Table of Poisson's ratio, elastic constant C11 and Debye temperature for crystals of space group I4_1md

The table lists Poisson's ratio, elastic constant C11 and Debye temperature for 9 crystals of space group I4_1md. All values were calculated at the PBEsol level with the unnamed code.

```
crystal,Poisson's ratio,C11 (GPa),elastic Debye temperature (K)
SnSiO4,0.321,409.66,598.9
TiMoN,0.301,452.03,508.8
TiMoC,0.325,458.29,499.9
AlIrO4,0.292,498.44,604.2
VSiO4,0.272,523.46,918.1
ZrNbCN,0.235,625.86,714.9
HfNbCN,0.231,648.65,611.5
TiNbCN,0.224,678.00,833.2
NbN,0.205,731.71,817.2
```

The highest Poisson's ratio in the table is that of TiMoC (0.325), the lowest that of NbN (0.205). Crystals with a higher elastic constant C11 tend to have a lower Poisson's ratio. One exception: elastic constant C11 is 458.29 GPa for TiMoC and 409.66 GPa for SnSiO4, while Poisson's ratio is 0.325 for TiMoC and 0.321 for SnSiO4, so the Poisson's ratio of TiMoC is higher despite its higher elastic constant C11. Mean Poisson's ratio: 0.224 for the 4 crystals that contain niobium, 0.302 for the rest. Series with one element changing down a group: TiNbCN 0.224, ZrNbCN 0.235, HfNbCN 0.231. Poisson's ratio is not monotonic. Calculations like these do not establish that every listed crystal can be made. Some are known only on paper.